**A comparison of maximum atomic spin moment and gap between filled and empty levels across point defects in crystals that contain caesium**

This table summarizes calculated values of maximum atomic spin moment and gap between filled and empty levels for 10 point defects in crystals that contain caesium. Each value comes from PBE, as implemented in CP2K 2026.2. The geometries were taken from an earlier relaxation with PBEsol.

```
crystal     crystal structure                        defect  max. spin moment of an atom (μB)  gap between filled and empty levels (eV)
Cs2PdI6                 Fm-3m  Pd vacancy, cell of 35 atoms                             0.000                                     0.000
CsYO2                P6_3/mmc   O vacancy, cell of 31 atoms                             0.000                                     0.000
Cs2SnBr6                Fm-3m  Cs vacancy, cell of 35 atoms                             0.049                                     0.000
Cs2Ni3P2I2               Fmm2                      16.7% Cu                             0.249                                     0.042
CsRbIn2Te4                 C2    As-doped, cell of 32 atoms                             0.747                                     0.208
Cs2IBr                 P4/mmm    Se-doped, cell of 32 atoms                             0.979                                     0.302
CsI3                     Pnma    Se-doped, cell of 32 atoms                             0.336                                     0.336
Cs2PdCl4               P4/mmm  Cl vacancy, cell of 27 atoms                             0.670                                     0.613
CsNiCl3              P6_3/mmc                      12.5% Cu                             1.464                                     0.681
Cs2HfCl6                Fm-3m  Hf vacancy, cell of 35 atoms                             0.796                                     0.953
```

Averaged over the 3 crystals that contain chlorine, the maximum atomic spin moment is 0.977 μB, while the remaining crystals average 0.337 μB. A larger gap between filled and empty levels generally goes along with a larger maximum atomic spin moment in this set. Among the departures from this tendency is Se-doped CsI3. Its gap between filled and empty levels of 0.336 eV exceeds the 0.208 eV of As-doped CsRbIn2Te4, whereas its maximum atomic spin moment (0.336 μB) is smaller than the 0.747 μB found for As-doped CsRbIn2Te4.